**Crystals of space group C2/m that contain oxygen: band gaps**

Using LDA in GPAW 26.7.0, we calculated the band gaps of 8 crystals of space group C2/m that contain oxygen, and the results are listed below. The geometries come from an earlier relaxation with PBE+D3(BJ). For mean atomic mass, the formula is all that is needed, so this column is not a calculated property.

```
crystal	band gap (eV)	mean atomic mass (u)
TeO3	1.9	43.90
CaMgH4O4	3.9	13.24
MgZnH4O4	2.9	15.77
MgCdH4O4	2.2	20.47
LiPH2O2	4.8	11.99
P2TeO8	0.9	28.87
AgPH2O2	1.9	28.81
SeO3	1.9	31.74
```

The table spans band gap values from 0.9 eV for P2TeO8 up to 4.8 eV for LiPH2O2. There is a general tendency for the band gap to be smaller in crystals whose mean atomic mass is higher. Exceptions exist. Take TeO3: its mean atomic mass, 43.90 u, is higher than that of P2TeO8, 28.87 u. Yet its band gap, 1.9 eV, is larger than that of P2TeO8, 0.9 eV. Of the crystals listed, 5 contain hydrogen. Their mean band gap is 3.1 eV, while the others have a mean of 1.6 eV.